# Crystals that contain cobalt: density of states near the Fermi level and maximum atomic spin moment

Below are 10 crystals that contain cobalt with their density of states near the Fermi level and maximum atomic spin moment. The values come from calculations with PBE, run in FLEUR MaX-R8.1. All structures had been relaxed with PBEsol first. That is a different method from the one used here. The column for mean atomic mass follows directly from each formula.

| crystal | structure | DOS within 0.2 eV of the Fermi level (states/eV per atom) | mean atomic mass (u) | max. spin moment of an atom (μB) |
|---|---|---|---|---|
| CaCoO2 | P4/mmm | 0.7 | 32.8 | 1.5 |
| CoPd | CsCl type | 1.5 | 82.7 | 2.0 |
| AlFeCo3Pd3 | P-4m2 | 0.9 | 72.4 | 3.0 |
| InCoAu | P6_3/mmc | 1.0 | 123.6 | 0.8 |
| Mn2GaCo4Pb | R-3m | 0.5 | 77.8 | 2.9 |
| Fe5CoCuPt | P4/mmm | 0.8 | 74.6 | 2.6 |
| CoCu2Ag | P-6m2 | 0.7 | 73.5 | 1.7 |
| MnCoNi2B2 | Fmm2 | 0.8 | 42.1 | 1.8 |
| CoNiSn | P3m1 | 0.8 | 78.8 | 0.8 |
| Co6NiCu | Pm | 1.1 | 59.5 | 1.7 |

Fe5CoCuPt and CoCu2Ag are close in mean atomic mass (74.6 u and 73.5 u). They are far apart in maximum atomic spin moment (2.6 μB and 1.7 μB). The mean atomic mass and the maximum atomic spin moment show no clear relation in this table. Calculations like these cannot tell whether every crystal here can be made. Some are known only on paper.